Computed density, shear modulus, mean nearest-neighbour distance and longitudinal speed of sound of crystals that contain hydrogen

In this experiment 16 crystals that contain hydrogen were calculated with PET-MAD-S 1.6 in UPET 0.3.1, and their density, shear modulus, mean nearest-neighbour distance and longitudinal speed of sound are set out below.

| crystal | density (g/cm³) | shear modulus (GPa) | mean nearest-neighbour distance (Å) | longitudinal speed of sound (km/s) |
|---|---|---|---|---|
| Ba4HCl4F3 (I-42m) | 4.42 | 19 | 2.8443 | 3.9 |
| Ba4H3Cl4F (I-42m) | 4.23 | 19 | 2.8437 | 3.9 |
| Ac4AsPH4Br2 (C2/m) | 7.18 | 34 | 2.7265 | 3.5 |
| YZrHCl (R3m) | 4.62 | 37 | 2.4383 | 5.0 |
| SnH2 (fluorite) | 5.27 | 11 | 2.3122 | 3.6 |
| Sr2Al3Ge3PbH3 (R3) | 4.81 | 31 | 2.1132 | 4.2 |
| ZrHfH4 (R-3m) | 8.42 | 25 | 2.0470 | 4.1 |
| BaAsH (R3m) | 4.54 | 20 | 1.9889 | 3.6 |
| BaPH (R3m) | 3.83 | 22 | 1.9052 | 4.1 |
| Mg2Zn2H5F3 (Cm) | 3.32 | 27 | 1.8437 | 5.7 |
| ScVH2 (Pmmm) | 3.95 | 46 | 1.8416 | 6.5 |
| YAlAg2H8 (I-4) | 4.52 | 11 | 1.8246 | 3.8 |
| TiV2H4 (I4_1/a) | 4.94 | 48 | 1.8054 | 6.5 |
| V2H (C222) | 5.85 | 31 | 1.7736 | 6.0 |
| CuH2 (rutile) | 5.15 | 31 | 1.6939 | 5.2 |
| AgHF2 (R-3m) | 4.40 | 3 | 1.4654 | 3.4 |

The shear modulus and the longitudinal speed of sound broadly go together: crystals whose shear modulus is higher mostly have a higher longitudinal speed of sound. An exception is Ac4AsPH4Br2: its shear modulus is higher than that of BaPH (34 GPa against 22 GPa), yet its longitudinal speed of sound is lower (3.5 km/s against 4.1 km/s).

A further exception is YZrHCl: its shear modulus of 37 GPa is higher than the 31 GPa of V2H, yet its longitudinal speed of sound of 5.0 km/s is lower than the 6.0 km/s of V2H. Averaged over the 3 crystals that contain vanadium, the shear modulus is 42 GPa, against 22 GPa for the others.